The table below lists the defect formation energy, maximum shift of a host atom and gap between filled and empty levels of 7 point defects in crystals that contain sulfur, calculated with PBE+D4 in CP2K.

```
crystal     crystal structure                                                defect  defect formation energy (eV)  max. shift of a host atom (Å)  gap between filled and empty levels (eV)
Cd4Te2SeS                 R3m                    S-on-Se antisite, cell of 32 atoms                        -0.224                            0.1                                      0.05
Cd2SeS                 P4/mmm                    S-on-Se antisite, cell of 32 atoms                        -0.369                            0.1                                      0.00
Cd8Te6SeS                Pmm2  Cd vacancy (next to 1 Se and 3 Te), cell of 31 atoms                         2.475                            0.4                                      0.00
RbLuS2                   R-3m                      S interstitial, cell of 29 atoms                         1.316                            1.0                                      2.32
InSb3S6                   R3m      S-on-Sb antisite (site 2 of 3), cell of 30 atoms                         1.440                            0.3                                      0.00
Cd2TeS                    R3m                     Te interstitial, cell of 29 atoms                         1.509                            2.8                                      0.38
Cd5HgTe3S3                 Pm            Cd vacancy (site 2 of 5), cell of 23 atoms                         2.276                            1.3                                      0.35
```

Averaged over the 3 crystals that contain selenium, the gap between filled and empty levels is 0.02 eV. The remaining crystals average 0.76 eV. There is a general tendency for the gap between filled and empty levels to rise with the maximum shift of a host atom: a larger maximum shift of a host atom mostly goes with a larger gap between filled and empty levels. The Cd vacancy in Cd8Te6SeS and the S-on-Se antisite in Cd4Te2SeS go against this tendency. The maximum shift of a host atom is larger for the Cd vacancy in Cd8Te6SeS (0.4 Å) than for the S-on-Se antisite in Cd4Te2SeS (0.1 Å), whereas the gap between filled and empty levels of the Cd vacancy in Cd8Te6SeS, 0.00 eV, is smaller than that of the S-on-Se antisite in Cd4Te2SeS, 0.05 eV.

The defect energies are for neutral defects, with atoms exchanged with the pure elements.